Surface energy and mean nearest-neighbour distance for a set of films that contain indium

Below are calculated values of surface energy and mean nearest-neighbour distance for 10 films that contain indium. The calculations used PET-OMAD-S in UPET 0.3.1.

\begin{tabular}{lrrrr}
\hline
crystal & crystal structure & film & surface energy (J/m²) & mean nearest-neighbour distance (Å) \\
\hline
GaInAs2(11-20) & P3m1 & 10.4 Å & 0.469 & 2.50 \\
InAuTe2(11-20) & R3m & 4.6 Å & 0.147 & 2.69 \\
InCuSe2(110) & I-42d & 6.2 Å & 0.353 & 2.40 \\
Al2In3P5(11-20) & R3m & 4.1 Å & 0.664 & 2.38 \\
InIrBi(110) & half-Heusler & 6.8 Å & 0.828 & 2.73 \\
YSc3InN5(010) & Imm2 & 6.9 Å & 1.116 & 2.22 \\
Al2Ga2InAs5(010) & Imm2 & 4.0 Å & 0.568 & 2.44 \\
In2BAs3(100) & Imm2 & 5.9 Å & 0.486 & 2.25 \\
AlIn4As3P2(100) & C2 & 9.4 Å & 0.828 & 2.52 \\
InAgS2(110) & I-42d & 4.2 Å & 0.343 & 2.42 \\
\hline
\end{tabular}

These data show no clear trend of mean nearest-neighbour distance with surface energy. The mean nearest-neighbour distance is largest for InIrBi(110), with 2.73 Å. It is smallest for YSc3InN5(010), with 2.22 Å.